Poisson's ratio, entropy at 298 K and elastic constant C11 of crystals of space group I4/mmm

This table covers 12 crystals of space group I4/mmm. Their Poisson's ratio, entropy at 298 K and elastic constant C11 were calculated with PBEsol using Quantum ESPRESSO.

```
crystal   Poisson's ratio  entropy at 298 K (J/(K·mol of atoms))  C11 (GPa)
In                   0.45                                   57.5      50.24
ZrTi3H8              0.41                                    9.6     180.74
ZrPd2Si2             0.35                                   30.1     221.79
YC2                  0.34                                   19.6     197.24
SrCd2Si2             0.30                                   38.4     100.80
BaO2                 0.29                                   30.5     139.46
HfTi2C3              0.21                                   15.4     498.69
Al2Ru                0.21                                   22.2     310.17
Sc3AlN4              0.20                                   15.6     408.00
BaMg2Si2             0.19                                   30.7     107.08
TaAl3                0.19                                   24.0     260.91
MoSi2                0.16                                   19.5     417.68
```

The elastic constant C11 and the entropy at 298 K mostly move in opposite directions in this table. Al2Ru runs against this tendency: its elastic constant C11 of 310.17 GPa is higher than that of ZrTi3H8 (180.74 GPa), yet its entropy at 298 K, 22.2 J/(K·mol of atoms), is higher than the 9.6 J/(K·mol of atoms) of ZrTi3H8. Likewise, TaAl3 has a higher elastic constant C11 than YC2 (260.91 GPa compared with 197.24 GPa), while its entropy at 298 K is higher, at 24.0 J/(K·mol of atoms) against 19.6 J/(K·mol of atoms). In this set the elastic constant C11 is highest for HfTi2C3 (498.69 GPa) and lowest for In (50.24 GPa).